The table below lists the volume per atom, minimum optical phonon frequency, maximum zone-centre phonon frequency without LO shift and density of 15 crystals that contain oxygen, all calculated at the PET-OMat-S+D3(BJ) level with UPET.

| crystal | structure | volume per atom (Å³) | min. optical phonon at Γ (cm⁻¹) | max. phonon at Γ, no LO shift (cm⁻¹) | density (g/cm³) |
|---|---|---|---|---|---|
| CaTiO3 | cubic perovskite | 11.5 | −130 | 583.98 | 3.919 |
| TiSiO4 | Cmmm | 9.2 | 112 | 851.15 | 4.212 |
| NbAlO4 | I-4m2 | 11.7 | 168 | 701.21 | 4.348 |
| TiO2 | P4_2/nmc | 9.9 | −93 | 658.11 | 4.485 |
| AgNbO3 | C2/m | 16.1 | −80 | 717.60 | 5.141 |
| MgZnO2 | P4/mmm | 9.7 | 186 | 507.58 | 5.230 |
| SiGeO4 | Cmmm | 8.7 | 147 | 861.85 | 5.232 |
| TiZnO3 | Pna2_1 | 10.1 | 84 | 757.98 | 5.288 |
| TiZnWO6 | Cm | 12.0 | 26 | 873.48 | 6.047 |
| LaLuO3 | P-6m2 | 19.7 | 75 | 619.36 | 6.097 |
| Ba2TiSnO6 | Fm-3m | 13.6 | 122 | 732.50 | 6.547 |
| SnO2 | P4_2/mnm | 12.4 | −45 | 723.07 | 6.716 |
| PbTiO3 | cubic perovskite | 12.3 | −168 | 480.43 | 8.203 |
| CuBiSeO | P4/nmm | 16.9 | 57 | 431.04 | 9.011 |
| HgO | C2/c | 17.0 | 55 | 547.23 | 10.597 |

Taken as a whole, the table shows the volume per atom increasing with the density, albeit not in every case. Compare SiGeO4 with CaTiO3: the density is higher for SiGeO4 (5.232 g/cm³, against 3.919 g/cm³), whereas the volume per atom is smaller (8.7 Å³, against 11.5 Å³).

Likewise, TiZnWO6 has a higher density than AgNbO3 (6.047 g/cm³ and 5.141 g/cm³ respectively), but the volume per atom of TiZnWO6, at 12.0 Å³, is smaller than that of AgNbO3, at 16.1 Å³. In g/cm³, the density is 1.6605 times the ratio of the mean atomic mass in u to the volume per atom in Å³. The density ranges from 3.919 g/cm³ for CaTiO3 to 10.597 g/cm³ for HgO. Where a phonon frequency in the table is negative, it stands for an imaginary frequency. Such a frequency means that the crystal is not stable in the structure considered.